Calculated band gaps of crystals of space group I4/mcm

For 9 crystals of space group I4/mcm, the table gives band gaps. The values come from PBEsol calculations that I run in SIESTA. I relaxed the crystal structures beforehand with PBE, a different method from the one behind these values. Unlike the other columns, the mean atomic mass follows directly from the formula.

| crystal | mean atomic mass (u) | band gap (eV) |
|---|---|---|
| In2Ni | 96.11 | 0.000 |
| Zr2Al | 69.81 | 0.000 |
| Ga2Au | 112.14 | 0.000 |
| Ta5Ge3 | 140.33 | 0.000 |
| SrTiO3 | 36.70 | 1.823 |
| LuGaO3 | 58.54 | 3.485 |
| SrZrO3 | 45.37 | 3.509 |
| YAlO3 | 32.78 | 3.622 |
| SrHfO3 | 62.82 | 3.933 |

With one element going down a group (SrTiO3 1.823 eV, SrZrO3 3.509 eV, SrHfO3 3.933 eV), the band gap rises step by step. On the whole, the band gap falls as the mean atomic mass rises: where the mean atomic mass is higher, the band gap tends to be smaller.

SrHfO3 and SrTiO3 go against this: SrHfO3 has the higher mean atomic mass (62.82 u against 36.70 u), yet its band gap is larger, 3.933 eV against 1.823 eV. The crystals that contain oxygen (5 of them) have a mean band gap of 3.274 eV, the others one of 0.000 eV.